# Mean nearest-neighbour distance, density and minimum direct gap, calculated for crystals that contain silicon

This table holds calculated mean nearest-neighbour distance, density and minimum direct gap for 13 crystals that contain silicon. The method was optB88-vdW, and the program was SIESTA 5.4.2. Mean atomic mass needs no calculation and is derived from the formula.

\begin{tabular}{lrrrrr}
\hline
crystal & structure & mean nearest-neighbour distance (Å) & mean atomic mass (u) & density (g/cm³) & minimum direct gap (eV) \\
\hline
HfSiC2 & P3m1 & 1.974 & 57.65 & 7.1 & 1.29 \\
Si5Ge7 & C2 & 2.432 & 54.07 & 3.9 & 0.70 \\
HfSiO4 & Cmmm & 1.867 & 45.10 & 7.2 & 1.79 \\
Si3PbC4 & P3m1 & 1.937 & 42.44 & 5.6 & 1.15 \\
Si3Ge & Fmm2 & 2.399 & 39.22 & 2.8 & 0.45 \\
Si3SnC4 & P3m1 & 1.930 & 31.38 & 4.3 & 2.66 \\
SiS2 & Cc & 2.170 & 30.74 & 2.2 & 2.53 \\
ZrSiO4 & P-3m1 & 1.763 & 30.55 & 2.2 & 3.89 \\
Mg2Si & antifluorite & 2.766 & 25.56 & 2.0 & 1.90 \\
TiSi2O6 & C222 & 1.658 & 22.23 & 2.3 & 4.25 \\
Mg2SiO4 & spinel & 1.803 & 20.10 & 3.5 & 4.78 \\
MgSiO3 & C2/c & 1.719 & 20.08 & 3.0 & 4.70 \\
SiO2 & rutile & 1.787 & 20.03 & 4.1 & 4.93 \\
\hline
\end{tabular}

Minimum direct gap ranges from 0.45 eV for Si3Ge to 4.93 eV for SiO2. Where the minimum direct gap is larger, the mean atomic mass is mostly lower. HfSiC2 and Si3Ge go against this tendency. The minimum direct gap of HfSiC2 is 1.29 eV and that of Si3Ge is 0.45 eV, but the mean atomic mass of HfSiC2, 57.65 u, is higher than that of Si3Ge, 39.22 u. The minimum direct gap averages 4.06 eV among the 6 crystals that contain oxygen and 1.53 eV among the rest.